## Calculated volume per atom and density of states near the Fermi level of crystals of space group I4/mcm

Calculations with SIESTA at the LDA level furnish the volume per atom and density of states near the Fermi level of the 6 crystals of space group I4/mcm collected in the following table.

| crystal | volume per atom (Å³) | DOS within 0.2 eV of the Fermi level (states/eV per atom) |
|---|---|---|
| Ti2Fe | 13.997 | 1.096 |
| Al2Cu | 14.100 | 0.328 |
| Ta2Ni | 14.782 | 0.997 |
| Zr2Ni | 17.213 | 0.997 |
| Zr2Fe | 17.443 | 1.014 |
| PdPb2 | 22.613 | 0.479 |

As far as these crystals are concerned, the volume per atom and the density of states near the Fermi level seem to vary independently.